The change in volume per atom and distance to the site's neighbours of point defects in crystals that contain aluminium from calculation

We calculated the change in volume per atom and distance to the site's neighbours of 13 point defects in crystals that contain aluminium with GFN1-xTB in tblite and list the results below.

```
crystal     crystal structure                      defect  change in volume (%)  mean distance to neighbours (Å)
AlGa4As5                  I-4  Sn-doped, cell of 40 atoms                  2.24                            2.695
Ga3AlAs4                P-43m  Cd-doped, cell of 32 atoms                  1.09                            2.668
Al7As4P3                   C2  Zn-doped, cell of 28 atoms                  1.05                            2.554
AlP                  wurtzite  Se-doped, cell of 36 atoms                  2.17                            2.540
GaAlAs2                    C2                    16.7% Zn                  0.08                            2.555
AlGa5As5P                P3m1                    6.67% Te                  2.58                            2.708
AlGa2As3               Cmc2_1  Te-doped, cell of 24 atoms                  3.24                            2.661
AlGa3As2P2               Pmm2                    16.7% Cd                  2.78                            2.675
AlAs              zinc blende  Zn-doped, cell of 32 atoms                  0.92                            2.539
AlGaIn2As4                R3m  Hg-doped, cell of 32 atoms                  0.92                            2.634
AlGa5As6                 P3m1  Pb-doped, cell of 36 atoms                  2.51                            2.783
GaAl3As4                   Cm  Si-doped, cell of 32 atoms                  0.19                            2.358
AlInP2                     Cm                    16.7% Zn                  0.02                            2.581
```

Te-doped AlGa2As3 has the largest change in volume per atom in the table, at 3.24 %, and AlInP2 with 16.7% Zn the smallest, at 0.02 %. Crystals with a larger change in volume per atom tend to have a larger distance to the site's neighbours as well. Se-doped AlP is an exception: its change in volume per atom is larger than that of Hg-doped AlGaIn2As4 (2.17 % against 0.92 %), yet its distance to the site's neighbours is smaller (2.540 Å against 2.634 Å).